The table below lists the volume per atom, bulk modulus and Young's modulus of 14 crystals that contain nitrogen, calculated with PBEsol in the unnamed code.

```json
[
  {"crystal": "Ta2WMoN4", "structure": "Amm2", "volume per atom (Å³)": 10.30, "bulk modulus (GPa)": 374.3, "Young's modulus (GPa)": 525},
  {"crystal": "NbVN2", "structure": "P-6", "volume per atom (Å³)": 9.55, "bulk modulus (GPa)": 340.1, "Young's modulus (GPa)": 574},
  {"crystal": "TiTaNb2N4", "structure": "P4mm", "volume per atom (Å³)": 10.23, "bulk modulus (GPa)": 329.2, "Young's modulus (GPa)": 379},
  {"crystal": "Ti2CrN3", "structure": "C2/m", "volume per atom (Å³)": 8.95, "bulk modulus (GPa)": 295.1, "Young's modulus (GPa)": 456},
  {"crystal": "VCrCN", "structure": "P4/mmm", "volume per atom (Å³)": 8.39, "bulk modulus (GPa)": 294.7, "Young's modulus (GPa)": 422},
  {"crystal": "Sc6AlN7", "structure": "C2/m", "volume per atom (Å³)": 10.77, "bulk modulus (GPa)": 215.8, "Young's modulus (GPa)": 388},
  {"crystal": "HfGe5N8", "structure": "R-3m", "volume per atom (Å³)": 10.60, "bulk modulus (GPa)": 214.1, "Young's modulus (GPa)": 337},
  {"crystal": "Al5InN6", "structure": "Cm", "volume per atom (Å³)": 11.21, "bulk modulus (GPa)": 187.8, "Young's modulus (GPa)": 261},
  {"crystal": "Y3Sc2AlN6", "structure": "C2/m", "volume per atom (Å³)": 12.39, "bulk modulus (GPa)": 185.6, "Young's modulus (GPa)": 305},
  {"crystal": "Sc5GaN6", "structure": "P-62m", "volume per atom (Å³)": 12.78, "bulk modulus (GPa)": 172.8, "Young's modulus (GPa)": 184},
  {"crystal": "YAl6GaIn4N12", "structure": "P1", "volume per atom (Å³)": 12.60, "bulk modulus (GPa)": 163.8, "Young's modulus (GPa)": 195},
  {"crystal": "BeCuN", "structure": "P2_1/c", "volume per atom (Å³)": 9.93, "bulk modulus (GPa)": 144.6, "Young's modulus (GPa)": 125},
  {"crystal": "Ba6NO3F2", "structure": "C2/m", "volume per atom (Å³)": 21.06, "bulk modulus (GPa)": 63.8, "Young's modulus (GPa)": 81},
  {"crystal": "KMgScN2", "structure": "P-4m2", "volume per atom (Å³)": 18.85, "bulk modulus (GPa)": 48.9, "Young's modulus (GPa)": 59}
]
```

The Young's modulus is highest for NbVN2 (574 GPa) and lowest for KMgScN2 (59 GPa). In general, a higher bulk modulus is accompanied by a higher Young's modulus. An exception is TiTaNb2N4: its bulk modulus (329.2 GPa) is higher than that of VCrCN (294.7 GPa), yet its Young's modulus (379 GPa) is lower than that of VCrCN (422 GPa).